Below are the maximum shift of a host atom and maximum atomic spin moment for 10 point defects in crystals that contain tellurium. All values are my own calculations, done with PBEsol in GPAW 26.7.0.

```
crystal     crystal structure                                                     defect  max. shift of a host atom (Å)  max. spin moment of an atom (μB)
Ga2TeS2                I4_1md                        Ga-on-Te antisite, cell of 30 atoms                            0.1                             0.188
AlGaTe2                     –  Ga-on-Te antisite (next to 3 Ga), sheet, cell of 36 atoms                            0.1                             0.105
CrSiTe3                     –                 Cr-on-Si antisite, sheet, cell of 30 atoms                            0.6                             2.793
CrGeTe3                     –                        Te vacancy, sheet, cell of 29 atoms                            0.6                             2.919
Rb2Te            antifluorite                               Rb vacancy, cell of 23 atoms                            0.2                             0.072
BaLi3GaTe4              P-43m                        Te-on-Li antisite, cell of 36 atoms                            0.5                             0.211
TiRuTe           half-Heusler                        Ru-on-Te antisite, cell of 24 atoms                            0.1                             0.764
GaTe                        –                 Ga-on-Te antisite, sheet, cell of 36 atoms                            0.1                             0.107
Mn2TeSe                  R-3m                               Se vacancy, cell of 27 atoms                            0.7                             3.877
MoTe2                       –                 Mo-on-Te antisite, sheet, cell of 36 atoms                            0.3                             1.070
```

The Se vacancy in Mn2TeSe has the largest maximum atomic spin moment in the table, 3.877 μB, and the Rb vacancy in Rb2Te has the smallest maximum atomic spin moment, 0.072 μB. As a rule in this table, a larger maximum atomic spin moment goes together with a larger maximum shift of a host atom. An exception is the Ga-on-Te antisite in Ga2TeS2: its maximum atomic spin moment is larger than that of the Rb vacancy in Rb2Te (0.188 μB against 0.072 μB), yet its maximum shift of a host atom is smaller (0.1 Å against 0.2 Å).